Calculations with PBE in VASP yield the transverse speed of sound, bulk modulus and maximum zone-centre phonon frequency without LO shift of the 13 elemental crystals in the table.

```
crystal	transverse speed of sound (km/s)	bulk modulus (GPa)	max. phonon at Γ, no LO shift (cm⁻¹)
Sb (R-3m)	1.936	34.5	145.47
Si (I4_1/amd)	4.214	108.2	327.80
Bi (R-3m)	1.072	29.7	101.05
Sn (P6_3/mmc)	1.990	36.3	179.10
Te (P3_221)	1.561	20.7	129.79
Ni (hcp)	2.924	195.9	283.88
Ti (P6/mmm)	3.651	112.1	218.07
C (P6_3/mmc)	12.253	434.8	1295.43
C (diamond)	12.160	434.3	1290.63
Sn (diamond)	1.946	35.7	173.12
Zr (P6/mmm)	2.615	95.5	144.98
Si (diamond)	5.243	88.9	502.45
Se (P3_221)	1.203	9.5	229.93
```

Of the crystals listed, C (P6_3/mmc) has the highest maximum zone-centre phonon frequency without LO shift, at 1295.43 cm⁻¹, and Bi the lowest maximum zone-centre phonon frequency without LO shift, at 101.05 cm⁻¹. The transverse speed of sound and the maximum zone-centre phonon frequency without LO shift tend to increase together across the table. The tendency does not hold for Zr and Se: the transverse speed of sound of Zr is higher (2.615 km/s against 1.203 km/s), but its maximum zone-centre phonon frequency without LO shift, 144.98 cm⁻¹, is lower than that of Se, 229.93 cm⁻¹.